Here we compare 11 crystals of two elements by their transverse speed of sound, density of states near the Fermi level, Poisson's ratio and elastic constant C44. All values come from calculations with rev-vdW-DF2 in VASP 6.6.1.

```
crystal   structure  transverse speed of sound (km/s)  DOS within 0.2 eV of the Fermi level (states/eV per atom)  Poisson's ratio  C44 (GPa)
ScN       rock salt                              6.16                                                       0.02           0.1886     167.72
AlCo      CsCl type                              4.24                                                       0.42           0.2479     144.01
YGa3     Cu3Au type                              2.46                                                       0.40           0.2639      39.75
Zn3Mo    Cu3Au type                              3.02                                                       0.25           0.2697      96.78
YZn       CsCl type                              2.42                                                       1.15           0.2759      44.46
AlNi      CsCl type                              3.50                                                       0.41           0.3057     118.88
MnPt3    Cu3Au type                              2.31                                                       0.80           0.3194     119.19
LiGa3    Cu3Au type                              1.84                                                       0.38           0.3269      15.51
Cu3Pt    Cu3Au type                              2.13                                                       0.42           0.3545      86.15
Pd3Pt    Cu3Au type                              1.89                                                       1.88           0.3864      75.63
MgGa3    Cu3Au type                              1.49                                                       0.36           0.3902      11.74
```

- Of all entries, MgGa3 has the highest Poisson's ratio, at 0.3902, and ScN the lowest Poisson's ratio, at 0.1886.
- As a rule, the Poisson's ratio is lower where the transverse speed of sound is higher.
- AlNi runs against this tendency: its transverse speed of sound is higher than that of YGa3 (3.50 km/s against 2.46 km/s), yet its Poisson's ratio is higher (0.3057 against 0.2639).
- On average, the Poisson's ratio is 0.3301 for the 7 crystals that belong to the Cu3Au type and 0.2545 for the rest.